The table below lists the maximum gap near the Fermi level and change in volume per atom of 9 point defects in crystals that contain oxygen, calculated with PBEsol in SIESTA 5.4.2.

```
crystal    crystal structure                      defect  max. gap near the Fermi level (eV)  change in volume (%)
Si3Bi2O9              P6_3/m   S-doped, cell of 28 atoms                                2.80                   5.3
Na3BrO                 Pm-3m                     14.3% S                                2.14                  -0.9
Ta2O5                   Cmmm                       20% H                                2.10                  -8.4
ZrSnO4                  Cmmm  Al-doped, cell of 24 atoms                                1.98                  -3.0
LuVO4                 I4_1/a                    3.12% Se                                1.15                   3.1
MgZn3O4                 P3m1                    8.33% In                                0.95                   2.8
HfSi3O8                 P2/m                     12.5% N                                0.84                   1.2
SnO2                P4_2/mnm   Y-doped, cell of 24 atoms                                0.81                   3.1
LiScBi2O7                 C2                     4.76% N                                0.35                   0.5
```

Knowledge of the maximum gap near the Fermi level of a crystal in this table gives little indication of its change in volume per atom.